### Results for films with (001) faces: mean nearest-neighbour distance and surface energy

For 16 films with (001) faces, the mean nearest-neighbour distance and surface energy were calculated in the unnamed code at the PBE level and are listed in the table.

| crystal | crystal structure | film | mean nearest-neighbour distance (Å) | surface energy (J/m²) |
|---|---|---|---|---|
| Mg3Zn2O5(001) | Immm | 22.7 Å | 2.10 | 1.470 |
| CoP2(001) | P2_1/c | 10.2 Å | 2.17 | 1.215 |
| Pd2SiGe(001) | P2_1 | 5.4 Å | 2.42 | 0.682 |
| Al2Co(001) | I4/mmm | 16.6 Å | 2.50 | 1.659 |
| SnF2(001) | P4_12_12 | 19.3 Å | 2.11 | 0.162 |
| TiCu(001) | P4/nmm | 11.8 Å | 2.59 | 2.518 |
| Ta2NbGe6(001) | C222 | 13.6 Å | 2.62 | 1.733 |
| MgO(001) | rock salt | 4.3 Å | 2.13 | 0.879 |
| TaTeS(001) | F-43m | 16.0 Å | 2.57 | 0.244 |
| In2MoO6(001) | P4_2/mnm | 9.6 Å | 1.97 | 1.033 |
| Co2Cu(001) | P2/m | 12.3 Å | 2.44 | 1.612 |
| YSc2N3(001) | Cmcm | 11.7 Å | 2.22 | 0.972 |
| Ca2InN(001) | Cmcm | 7.5 Å | 2.52 | 0.595 |
| CdAs(001) | Pbca | 12.3 Å | 2.57 | 0.344 |
| HfSe2(001) | P2_1/c | 6.6 Å | 2.55 | 0.246 |
| MnTe2(001) | Fd-3m | 5.5 Å | 2.61 | 0.320 |

In this set, the surface energy does not follow the mean nearest-neighbour distance in any clear way. The mean nearest-neighbour distance is largest for Ta2NbGe6(001) and smallest for In2MoO6(001), with values of 2.62 Å and 1.97 Å. With a mean nearest-neighbour distance of 2.59 Å for TiCu(001) and 2.57 Å for TaTeS(001), the two are close in mean nearest-neighbour distance, yet their surface energies differ clearly: 2.518 J/m² against 0.244 J/m².